# Calculated work function and density of states near the Fermi level of films that contain aluminium

Calculations with PBE in SIESTA yield the work function and density of states near the Fermi level of the 15 films that contain aluminium in the table. The calculations start from structures relaxed earlier with PBEsol.

| crystal | crystal structure | film | work function (eV) | DOS within 0.2 eV of the Fermi level (states/eV per atom) |
|---|---|---|---|---|
| MnAlGe(001) | P4/nmm | 17.5 Å | 4.459 | 0.5 |
| Al6Co2RhRu3(100) | P2/m | 12.4 Å | 4.585 | 0.7 |
| Al2CuRu(110) | Cmme | 6.4 Å | 4.522 | 0.5 |
| Al3Cu4(11-20) | R-3m | 5.4 Å | 3.983 | 0.4 |
| VAlO3(0001) | R-3 | 9.1 Å | 3.115 | 0.7 |
| AlGaNiRu(110) | P4mm | 6.3 Å | 4.579 | 0.5 |
| HfAl3(111) | Cu3Au type | 11.7 Å | 4.178 | 0.3 |
| TiTaAl4(010) | Amm2 | 3.9 Å | 3.859 | 0.7 |
| Al5NiCuPt2(11-20) | P3m1 | 8.1 Å | 4.318 | 0.5 |
| Al4CuPt(11-20) | R-3m | 4.1 Å | 4.307 | 0.6 |
| Al2Ga2PdGe(11-20) | R3m | 8.6 Å | 4.261 | 0.3 |
| NbAl3(100) | I4/mmm | 5.7 Å | 4.108 | 0.7 |
| Al5Ga(100) | C2/m | 12.0 Å | 4.036 | 0.4 |
| ScAlAg2(110) | Heusler | 9.2 Å | 3.628 | 0.6 |
| Mn2ZnAl(110) | P4/mmm | 7.7 Å | 4.076 | 0.8 |

The work function ranges from 3.115 eV for VAlO3(0001) to 4.585 eV for Al6Co2RhRu3(100). No clear relation between work function and density of states near the Fermi level emerges from the table. Averaged over the 3 crystals that contain ruthenium, the work function is 4.562 eV, against 4.027 eV for the rest.